Let us work through a set of 12 crystals of space group R3m that contain phosphorus. Their mean nearest-neighbour distance, density and formation energy were calculated with VASP at the PBEsol level and are listed below.

| crystal | mean nearest-neighbour distance (Å) | density (g/cm³) | formation energy (eV/atom) |
|---|---|---|---|
| In4As2PN | 2.432 | 5.6 | 0.00 |
| InSiP | 2.417 | 4.1 | −0.08 |
| GaBP2 | 2.068 | 3.8 | −0.16 |
| Ga3In4As2P5 | 2.470 | 4.8 | −0.25 |
| GaSiP | 2.322 | 3.6 | −0.25 |
| BaAg4SbP | 2.756 | 7.8 | −0.30 |
| Ga4InAs3P2 | 2.412 | 5.0 | −0.30 |
| Al3In4As4P3 | 2.468 | 4.5 | −0.30 |
| AlSiP | 2.334 | 2.3 | −0.33 |
| In2Pd3PCl | 2.442 | 7.8 | −0.46 |
| BaZrPI | 2.834 | 5.7 | −1.18 |
| Fe3PO7 | 1.740 | 4.0 | −1.50 |

Now follow one element down its group in the periodic table: AlSiP 2.3 g/cm³, GaSiP 3.6 g/cm³, InSiP 4.1 g/cm³. The density rises at each step. There is a clear tendency here: where the density is higher, the mean nearest-neighbour distance is usually larger too. An exception appears with Fe3PO7 and AlSiP. Although Fe3PO7 has the higher density (4.0 g/cm³ against 2.3 g/cm³), its mean nearest-neighbour distance of 1.740 Å is smaller than the 2.334 Å of AlSiP. Among the crystals, 3 contain silicon. Their density averages 3.3 g/cm³, and that of the other crystals averages 5.4 g/cm³.